This file covers 12 crystals of the CdI2 type. Their basal-plane Drude plasma energy, basal-plane product of resistivity and mean free path and lattice parameter c are results of calculations with PBEsol in Quantum ESPRESSO 7.5, not measured values.

| crystal | basal-plane Drude plasma energy (eV) | basal-plane product of resistivity and mean free path (×10⁻¹⁶ Ω m²) | c (Å) |
|---|---|---|---|
| CuPt2 | 8.0 | 4.93 | 6.557 |
| TaRe2 | 8.4 | 5.41 | 2.754 |
| TiW2 | 6.2 | 6.42 | 2.748 |
| CuSn2 | 9.8 | 6.96 | 5.822 |
| W2Mo | 7.9 | 7.41 | 2.723 |
| TiNb2 | 4.7 | 7.87 | 2.824 |
| Ti2N | 3.8 | 8.23 | 4.746 |
| TaW2 | 7.4 | 8.63 | 2.764 |
| Al2Cu | 8.3 | 8.88 | 6.170 |
| Nb2Ge | 5.4 | 10.96 | 5.562 |
| PdTe2 | 6.0 | 11.79 | 5.076 |
| Ti2O | 2.9 | 22.37 | 4.728 |

In this table, the lattice parameter c and the basal-plane Drude plasma energy show no clear relation. The lattice parameter c ranges from 2.723 Å for W2Mo to 6.557 Å for CuPt2. The 3 crystals that contain copper have a mean lattice parameter c of 6.183 Å, compared with 3.769 Å for the others.